# Maximum atomic spin moment and gap between filled and empty levels of point defects in crystals that contain silicon

This memo covers 7 point defects in crystals that contain silicon. Their maximum atomic spin moment and gap between filled and empty levels come from PBEsol calculations run in the unnamed code and are given in the table that follows.

```
crystal,crystal structure,defect,max. spin moment of an atom (μB),gap between filled and empty levels (eV)
HfSiO4,P2_1,"Al-doped, cell of 24 atoms",0.1,0.00
SiN2,Pa-3,"Rh-doped, cell of 48 atoms",0.4,0.09
SiO2,I-42d,12.5% Fe,2.9,0.74
Si4SnC5,Cm,"Si vacancy (site 1 of 4), cell of 29 atoms",0.3,0.00
Cu2SiS3,Cmc2_1,"Cl-doped, cell of 36 atoms",0.2,0.03
SiGeO4,C2,"Al-doped, cell of 36 atoms",0.2,0.00
ZrSiO4,C2,16.7% Ga,0.4,0.88
```

The table shows a positive tendency between gap between filled and empty levels and maximum atomic spin moment. A larger gap between filled and empty levels mostly comes with a larger maximum atomic spin moment. Cl-doped Cu2SiS3 and the Si vacancy in Si4SnC5 go against this tendency. The gap between filled and empty levels of Cl-doped Cu2SiS3 (0.03 eV) is larger than that of the Si vacancy in Si4SnC5 (0.00 eV), yet its maximum atomic spin moment (0.2 μB) is smaller than the maximum atomic spin moment of the Si vacancy in Si4SnC5 (0.3 μB). Of the crystals listed, SiO2 with 12.5% Fe has the largest maximum atomic spin moment (2.9 μB) and Al-doped HfSiO4 has the smallest maximum atomic spin moment (0.1 μB).